## Calculated work function and density of states near the Fermi level for films with (111) faces

Listed here are the work function and density of states near the Fermi level of 10 films with (111) faces. All values were obtained from LDA calculations run in Quantum ESPRESSO 7.5. The structures used were not relaxed with the present method but had been relaxed earlier with PBEsol.

| crystal | crystal structure | film | work function (eV) | DOS within 0.2 eV of the Fermi level (states/eV per atom) |
|---|---|---|---|---|
| Rh3Ir2(111) | – | 11 Å, Ir at the surface | 5.87 | 1.33 |
| Pd(111) | fcc | 4.5 Å | 5.66 | 2.33 |
| Au2Rh3(111) | – | 11 Å, Au at the surface | 5.57 | 1.15 |
| HfIr3(111) | – | 9 Å, Hf at the surface | 5.13 | 1.06 |
| ZrHfIr6(111) | – | 9 Å, Zr at the surface | 5.09 | 1.09 |
| NiSi2(111) | fluorite | 6.2 Å | 4.73 | 0.44 |
| Al2Au(111) | antifluorite | 6.9 Å | 4.60 | 0.61 |
| In(111) | bcc | 10.7 Å | 4.05 | 0.53 |
| Ta(111) | bcc | 4.7 Å | 3.99 | 0.86 |
| La2MnGa6(111) | Fm-3m | 5.1 Å | 3.62 | 0.72 |

The highest density of states near the Fermi level in the table is found for Pd(111) (2.33 states/eV per atom), and the lowest density of states near the Fermi level for NiSi2(111) (0.44 states/eV per atom). Where a crystal has a larger work function than another, its density of states near the Fermi level is in most cases higher as well. Exceptions exist, such as NiSi2(111) compared with Ta(111). The work function of NiSi2(111) (4.73 eV) is larger than that of Ta(111) (3.99 eV), but its density of states near the Fermi level (0.44 states/eV per atom) is lower than 0.86 states/eV per atom.